Mean nearest-neighbour distance, work function and surface energy for a set of films with (100) faces that contain tin

For 8 films with (100) faces that contain tin, the mean nearest-neighbour distance, work function and surface energy were calculated with PBEsol using the unnamed code, and the results are collected in the following table.

<table>
<tr><th>crystal</th><th>crystal structure</th><th>film</th><th>mean nearest-neighbour distance (Å)</th><th>work function (eV)</th><th>surface energy (J/m²)</th></tr>
<tr><td>Li7Sn2(100)</td><td>Cmmm</td><td>9.7 Å</td><td>2.701</td><td>2.9</td><td>0.60</td></tr>
<tr><td>ThCo2Sn2(100)</td><td>P4/nmm</td><td>4.4 Å</td><td>2.469</td><td>3.9</td><td>1.08</td></tr>
<tr><td>Cu2AuSn3(100)</td><td>C2/m</td><td>10.9 Å</td><td>2.622</td><td>4.4</td><td>0.85</td></tr>
<tr><td>NiSn(100)</td><td>Pnma</td><td>8.8 Å</td><td>2.499</td><td>4.5</td><td>1.37</td></tr>
<tr><td>CuAg2Sn(100)</td><td>Pmn2_1</td><td>6.9 Å</td><td>2.784</td><td>4.5</td><td>0.85</td></tr>
<tr><td>Ni3Sn2(100)</td><td>Pnma</td><td>7.1 Å</td><td>2.502</td><td>4.6</td><td>1.60</td></tr>
<tr><td>Si2GeSnC2(100)</td><td>I-4m2</td><td>6.9 Å</td><td>2.008</td><td>4.6</td><td>1.33</td></tr>
<tr><td>Cu2AgSn(100)</td><td>Pmn2_1</td><td>4.4 Å</td><td>2.613</td><td>4.6</td><td>0.94</td></tr>
</table>

Of all the entries, Ni3Sn2(100) reaches the highest surface energy and Li7Sn2(100) the lowest surface energy, at 1.60 J/m² and 0.60 J/m² respectively. In most cases, a crystal with a larger mean nearest-neighbour distance has a lower surface energy. An exception to the tendency is found in Ni3Sn2(100) and ThCo2Sn2(100), where the mean nearest-neighbour distance is larger for Ni3Sn2(100) (2.502 Å versus 2.469 Å) while the surface energy of Ni3Sn2(100) is higher (1.60 J/m² versus 1.08 J/m²). Taken on their own, the 3 crystals that contain copper give a mean surface energy of 0.88 J/m², against 1.20 J/m² for the rest.